### Films that contain nickel: net spin moment per atom, mean nearest-neighbour distance and surface energy

Below are calculated net spin moment per atom, mean nearest-neighbour distance and surface energy for 18 films that contain nickel. Method: PBEsol, program: VASP.

```
crystal         crystal structure    film  net moment per atom (μB)  mean nearest-neighbour distance (Å)  surface energy (J/m²)
Fe3Ni(110)                  Fm-3m   4.0 Å                      2.26                                 2.36                   2.44
Fe4Ni(110)                   I4/m   4.4 Å                      2.42                                 2.37                   3.01
CoNiPd(11-20)                P3m1   3.9 Å                      1.02                                 2.37                   2.24
FeNi3(111)             Cu3Au type   4.0 Å                      1.16                                 2.38                   2.35
CaCoNiAs2(100)              I-4m2   6.0 Å                      0.00                                 2.40                   1.20
CoNi2Cu(110)                 Pmm2   8.0 Å                      0.71                                 2.40                   2.14
Ni3Cu4(100)                  C2/m   4.1 Å                      0.14                                 2.41                   2.12
FeNi2(110)                   Pmmm   8.1 Å                      1.33                                 2.42                   2.35
ZnFeNi2(110)                 Pmmm   6.1 Å                      0.92                                 2.42                   1.96
Fe2Ni(001)                   Cmcm   8.5 Å                      2.01                                 2.43                   2.70
MnNi(110)               CsCl type  10.1 Å                      2.17                                 2.44                   2.01
Fe2CoNi(110)                 Pmmm   6.1 Å                      1.90                                 2.45                   2.51
Al3CoNiPt(010)               Amm2   8.2 Å                      0.01                                 2.46                   1.65
FeNi4Pd2(100)                C2/m  12.7 Å                      0.90                                 2.46                   2.19
MnNi2Sb(110)              Heusler   4.2 Å                      1.20                                 2.48                   1.24
Ni2Pd(001)                   C2/c  10.5 Å                      0.59                                 2.49                   1.92
NiAg(110)               CsCl type   4.2 Å                      0.24                                 2.53                   1.41
CoNi2Pt3(110)              P4/mmm   7.5 Å                      0.69                                 2.54                   2.45
```

Surface energy and net spin moment per atom tend to move together here. The crystals with a higher surface energy mostly show a larger net spin moment per atom. CoNi2Pt3(110) and MnNi(110) go against this. CoNi2Pt3(110) has the higher surface energy of the two (2.45 J/m² against 2.01 J/m²), yet its net spin moment per atom is smaller: 0.69 μB against 2.17 μB.

Fe3Ni(110) and CoNi2Pt3(110) are close in surface energy, 2.44 J/m² against 2.45 J/m². In net spin moment per atom they sit well apart, 2.26 μB against 0.69 μB. The net spin moment per atom runs from 0.00 μB for CaCoNiAs2(100) up to 2.42 μB for Fe4Ni(110).